Listed are 6 crystals of space group P6_422 that contain silicon together with their lattice parameter c, bulk modulus, elastic constant C11 and Young's modulus. The values were calculated in UPET with PET-OMat-S.

| crystal | c (Å) | bulk modulus (GPa) | C11 (GPa) | Young's modulus (GPa) |
|---|---|---|---|---|
| VSi2 | 6.36 | 172.3 | 346 | 319.91 |
| CrSi2 | 6.36 | 197.9 | 388 | 334.95 |
| TaSi2 | 6.60 | 180.1 | 337 | 311.70 |
| NbSi2 | 6.62 | 171.0 | 321 | 297.21 |
| WSi2 | 6.64 | 214.4 | 396 | 324.15 |
| HfSi2 | 6.83 | 131.0 | 242 | 194.71 |

A tendency can be seen for the elastic constant C11 to be higher in those crystals whose Young's modulus is higher. An exception is CrSi2 compared with WSi2: its Young's modulus is higher, 334.95 GPa against 324.15 GPa, yet its elastic constant C11, 388 GPa, is lower than the 396 GPa of WSi2.